Using MACE-MPA-0 as implemented in MACE, we obtain the longitudinal speed of sound, transverse speed of sound, Young's modulus and Poisson's ratio of 10 crystals of space group Pmm2, shown in the table. These calculations leave open whether all the crystals can be made, since some of them are known only from theory.

| crystal | longitudinal speed of sound (km/s) | transverse speed of sound (km/s) | Young's modulus (GPa) | Poisson's ratio |
|---|---|---|---|---|
| TaNb3N4 | 7.479 | 3.95 | 396.77 | 0.31 |
| BaZr2PbO6 | 5.759 | 3.10 | 167.82 | 0.30 |
| TaCo5CuRu | 5.351 | 2.82 | 226.23 | 0.31 |
| Al3Ga3As5N | 5.072 | 2.62 | 79.95 | 0.32 |
| CaTi2PbO6 | 5.035 | 2.82 | 106.76 | 0.27 |
| AlSb3P4 | 3.861 | 2.03 | 50.56 | 0.31 |
| Co2AgSn | 3.855 | 1.85 | 88.08 | 0.35 |
| GaIn3Sb4 | 3.556 | 1.89 | 50.52 | 0.30 |
| NiCuAg4Sn2 | 3.384 | 1.40 | 51.38 | 0.40 |
| Ga6Bi5Sb | 3.207 | 1.66 | 49.63 | 0.32 |

A higher transverse speed of sound largely goes together with a higher longitudinal speed of sound, though not for every pair of crystals. Compared with Al3Ga3As5N, CaTi2PbO6 has a higher transverse speed of sound (2.82 km/s against 2.62 km/s) but a lower longitudinal speed of sound (5.035 km/s against 5.072 km/s), contrary to the trend. The highest transverse speed of sound belongs to TaNb3N4, with 3.95 km/s. At the other end, the transverse speed of sound of NiCuAg4Sn2 is lowest, with 1.40 km/s.